Below are the density of states near the Fermi level, maximum atomic spin moment and degree of spin polarisation near the Fermi level of 8 crystals of two elements. The values come from PBE calculations done in FLEUR MaX-R8.1, not from measurement.

```
crystal	DOS within 0.2 eV of the Fermi level (states/eV per atom)	max. spin moment of an atom (μB)	degree of spin polarisation (%)
AgRu (WC type)	1.200	0.94	7
CoMo (R-3m)	1.240	0.72	9
Fe5Co3 (Im-3m)	0.398	2.76	18
Fe2Ni (cubic Laves)	0.818	2.11	25
TiCo2 (cubic Laves)	1.391	0.69	26
Co3Pd2 (I4/mmm)	1.136	1.94	70
Ni3Pd (Pmmn)	2.036	0.76	82
VO2 (P4_2/mnm)	0.510	0.88	97
```

Fe5Co3 has the largest maximum atomic spin moment in the table, 2.76 μB, and TiCo2 the smallest, 0.69 μB. In most cases, the crystal with the higher density of states near the Fermi level has the smaller maximum atomic spin moment. An example that does not fit is Co3Pd2, whose density of states near the Fermi level (1.136 states/eV per atom) is higher than that of VO2 (0.510 states/eV per atom), although its maximum atomic spin moment (1.94 μB) is larger than that of VO2 (0.88 μB).